For 12 crystals that contain fluorine we calculated the formation energy and maximum atomic spin moment with PBE, running VASP 6.6.1, and the results are summarised below.

```
crystal            structure  formation energy (eV/atom)  max. spin moment of an atom (μB)
NaCo5O3F5                 Cm                       -1.33                             2.643
FeCuRh2F12               P-1                       -1.69                             4.022
KAl2MoF6               Fm-3m                       -1.83                             2.504
FeNiF4                  Cmmm                       -1.83                             3.702
LiInNi2F8               I422                       -2.07                             1.696
MnTlF3      cubic perovskite                       -2.16                             4.580
NaCrF3                  Cmcm                       -2.38                             3.689
KCrF3                   C2/m                       -2.50                             3.693
Li4CoF7                F-43m                       -2.55                             3.123
RbMnF3      cubic perovskite                       -2.58                             4.583
RbVF3       cubic perovskite                       -2.64                             2.644
Cs2TiAgF6              Fm-3m                       -2.68                             0.889
```

NaCo5O3F5 has the highest formation energy in the table (-1.33 eV/atom), and Cs2TiAgF6 the lowest formation energy (-2.68 eV/atom). Across these crystals, the maximum atomic spin moment shows no clear trend with the formation energy. RbVF3 and Cs2TiAgF6 have nearly the same formation energy (-2.64 eV/atom and -2.68 eV/atom) but clearly different maximum atomic spin moments (2.644 μB and 0.889 μB).